Volume per atom and density of states near the Fermi level of crystals that contain tungsten: calculated values

The table lists the volume per atom and density of states near the Fermi level of 11 crystals that contain tungsten, calculated with PBE in GPAW.

```
crystal,structure,volume per atom (Å³),DOS within 0.2 eV of the Fermi level (states/eV per atom)
BaWF6,Fm-3m,24.2,1.799
ZrTi2WSi4,Pm,15.4,0.544
NbWSi2Ge2,Amm2,15.1,0.281
Ta2WSi4Ge2,C2,14.9,0.308
WSi2,P6/mmm,14.1,0.426
TiWC,R3m,12.8,0.704
ZrWN2,P-3m1,11.1,0.298
Nb2WCN2,Immm,10.7,0.498
WN,WC type,10.3,0.517
VWC2,Pmm2,10.0,0.751
VWN2,Pmm2,9.5,0.490
```

Among these crystals, the density of states near the Fermi level was highest for BaWF6, with 1.799 states/eV per atom, and lowest for NbWSi2Ge2, with 0.281 states/eV per atom. The volume per atom and the density of states near the Fermi level did not follow each other in any evident way. Calculations of this kind did not establish whether all of these crystals can be made, and some exist only on paper.